## Density, density of states near the Fermi level and volume per atom across crystals that contain palladium

Calculations with PBE in SIESTA 5.4.2 supplied the density, density of states near the Fermi level and volume per atom shown for the 12 crystals that contain palladium in this table. The mean atomic mass in the table is not a calculated result but follows directly from the chemical formula.

```
crystal            density (g/cm³)  mean atomic mass (u)  DOS within 0.2 eV of the Fermi level (states/eV per atom)  volume per atom (Å³)
PdPtBiI (P3m1)               10.94                159.34                                                       0.33                24.193
AuPdSn (I4/mmm)              11.88                140.70                                                       0.46                19.667
PdPt5SiGe2 (Pm)              14.85                139.46                                                       0.23                15.598
LaPd2As2 (I4/mmm)             8.23                100.32                                                       0.34                20.248
Zn2AuPdGe2 (R3m)              8.50                 96.57                                                       0.33                18.871
Cu2PdSn (P-6m2)               8.39                 88.06                                                       0.46                17.426
Ti2PdPtGe4 (Pm)               8.31                 85.97                                                       0.49                17.181
ZnPd (P4/mmm)                 9.92                 85.90                                                       0.23                14.374
Ti3Pd5 (P4/mmm)               8.96                 84.46                                                       0.73                15.656
HfFePdSi2 (I-4m2)             8.94                 79.39                                                       0.54                14.744
CaPd2P2 (I4/mmm)              6.11                 62.97                                                       0.37                17.124
NiPdSi4 (P4/mmm)              5.11                 46.24                                                       0.33                15.016
```

The volume per atom ranges from 14.374 Å³ for ZnPd to 24.193 Å³ for PdPtBiI. There is a broad tendency for the volume per atom to follow the mean atomic mass, so that a higher mean atomic mass mostly comes with a larger volume per atom.

Among the crystals that break the pattern are PdPt5SiGe2 and Cu2PdSn, where a higher mean atomic mass for PdPt5SiGe2 (139.46 u against 88.06 u) goes with a smaller volume per atom (15.598 Å³ against 17.426 Å³). A near match in mean atomic mass (140.70 u for AuPdSn, 139.46 u for PdPt5SiGe2) does not carry over to the volume per atom, which is 19.667 Å³ for AuPdSn and 15.598 Å³ for PdPt5SiGe2. Separating out the 3 crystals that contain silicon gives a mean volume per atom of 15.119 Å³ for that group and 18.304 Å³ for the remainder.

Not all of the crystals listed here are necessarily accessible in practice, since calculations of this kind do not settle that question, and some exist only on paper.